Computed minimum direct gap and mean nearest-neighbour distance of sheets that contain platinum

For each of 11 sheets that contain platinum, the table gives the minimum direct gap and mean nearest-neighbour distance as calculated with rev-vdW-DF2 in VASP.

| crystal | form | minimum direct gap (eV) | mean nearest-neighbour distance (Å) |
|---|---|---|---|
| HfPt3Te4Se4 | single layer | 0.52 | 2.609 |
| PtTeSe | single layer | 1.24 | 2.604 |
| PtMoSnSe6 | single layer | 0.48 | 2.525 |
| Pt4Se7S | single layer | 1.47 | 2.483 |
| HfPtSe2S2 | 2 layers | 0.51 | 2.483 |
| ZrPtSe2S2 | 2 layers | 0.79 | 2.479 |
| PtSeS | 4 layers | 0.74 | 2.457 |
| PtSnS4 | 3 layers | 1.05 | 2.436 |
| PdPt3S8 | single layer | 1.39 | 2.394 |
| PtAsF | single layer | 2.07 | 2.354 |
| PtO2 | 4 layers | 1.90 | 2.047 |

The largest mean nearest-neighbour distance in the table belongs to HfPt3Te4Se4 (2.609 Å), the smallest to PtO2 (2.047 Å). Crystals with a larger mean nearest-neighbour distance mostly have a smaller minimum direct gap. PtTeSe does not follow this: its mean nearest-neighbour distance is larger than that of PtSeS (2.604 Å against 2.457 Å), yet its minimum direct gap is larger (1.24 eV against 0.74 eV). A pair with almost equal mean nearest-neighbour distance is Pt4Se7S and ZrPtSe2S2, at 2.483 Å and 2.479 Å. Their minimum direct gap differs clearly, at 1.47 eV and 0.79 eV.